## Point defects in crystals that contain zinc and their change in volume per atom and distance to the site's neighbours

The table lists the change in volume per atom and distance to the site's neighbours of 11 point defects in crystals that contain zinc. All values were calculated with rigid-ion Morse in LAMMPS.

```
crystal,crystal structure,defect,change in volume (%),mean distance to neighbours (Å)
ZnSnO3,R32,"Mg-doped, cell of 40 atoms",0.255,2.161
TiZnO3,R3c,"Zr-doped, cell of 40 atoms",1.902,2.058
MgZn3O4,Cm,"Mn-doped, −2.4% biaxial strain in the (11-20) plane, cell of 32 atoms",0.879,2.044
ZnSiO3,R-3,7.14% Sn,1.901,1.992
Zn3CoO4,Pm,"Mg-doped, cell of 32 atoms",0.229,1.986
ZnO,zinc blende,"Co-doped, cell of 32 atoms",0.201,1.980
MgZn2O3,P3m1,12.5% Ni,0.167,1.979
MgZnO2,Pmn2_1,"Ni-doped, cell of 32 atoms",0.116,1.976
ZnAl2O4,spinel,"Mg-doped, cell of 28 atoms",0.170,1.941
ZnGeO3,Pnma,"Si-doped, cell of 40 atoms",-0.946,1.843
MgZnSnO4,Imma,"Ge-doped, cell of 28 atoms",-2.479,1.730
```

The distance to the site's neighbours and the change in volume per atom tend to rise together. An exception is Mg-doped ZnSnO3. Its distance to the site's neighbours is larger than that of ZnSiO3 with 7.14% Sn (2.161 Å against 1.992 Å), but its change in volume per atom is smaller: 0.255 % against 1.901 %. The distance to the site's neighbours of ZnSiO3 with 7.14% Sn (1.992 Å) is close to that of Ni-doped MgZnO2 (1.976 Å). The change in volume per atom, however, is 1.901 % for ZnSiO3 with 7.14% Sn and 0.116 % for Ni-doped MgZnO2.